Calculated values of work function and surface energy for films that contain selenium

For 14 films that contain selenium, the work function and surface energy were calculated with PBEsol using VASP. The results are tabulated below.

| crystal | crystal structure | film | work function (eV) | surface energy (J/m²) |
|---|---|---|---|---|
| GeSb2Se4(11-20) | R-3m | 9.7 Å | 4.891 | 0.189 |
| GeSb2Te2Se2(10-11) | R-3m | 7.1 Å | 4.556 | 0.299 |
| NbSeBr(001) | F-43m | 5.2 Å | 4.613 | 0.311 |
| Mn2TeSe(11-20) | R3m | 8.5 Å | 4.839 | 0.389 |
| NaNiSe2(001) | C2/c | 7.3 Å | 4.734 | 0.521 |
| PdSe(10-10) | NiAs type | 6.6 Å | 5.253 | 0.538 |
| Ba2CoAg2Se2O2(100) | I4/mmm | 4.0 Å | 2.717 | 0.738 |
| NiTeSe(11-20) | P3m1 | 5.5 Å | 4.938 | 0.766 |
| Rb2Pd3Se4(010) | Fddd | 8.3 Å | 4.414 | 0.783 |
| TiSnSe(11-20) | P3m1 | 6.7 Å | 4.326 | 0.816 |
| Bi2SeO2(100) | I4/mmm | 5.8 Å | 4.265 | 0.855 |
| NaNbSe2(11-20) | P6_3/mmc | 5.3 Å | 4.109 | 0.939 |
| TaInSe2(11-20) | P-6m2 | 5.1 Å | 4.226 | 0.978 |
| Ti2SeS(11-20) | P-6m2 | 11.5 Å | 3.807 | 1.298 |

Where the surface energy was higher, the work function was usually smaller. An exception appeared between NiTeSe(11-20) and GeSb2Te2Se2(10-11). The surface energy was 0.766 J/m² for NiTeSe(11-20) and 0.299 J/m² for GeSb2Te2Se2(10-11), but the work function was 4.938 eV and 4.556 eV, so the work function of NiTeSe(11-20) was larger. The work function was largest for PdSe(10-10), with 5.253 eV, and smallest for Ba2CoAg2Se2O2(100), with 2.717 eV.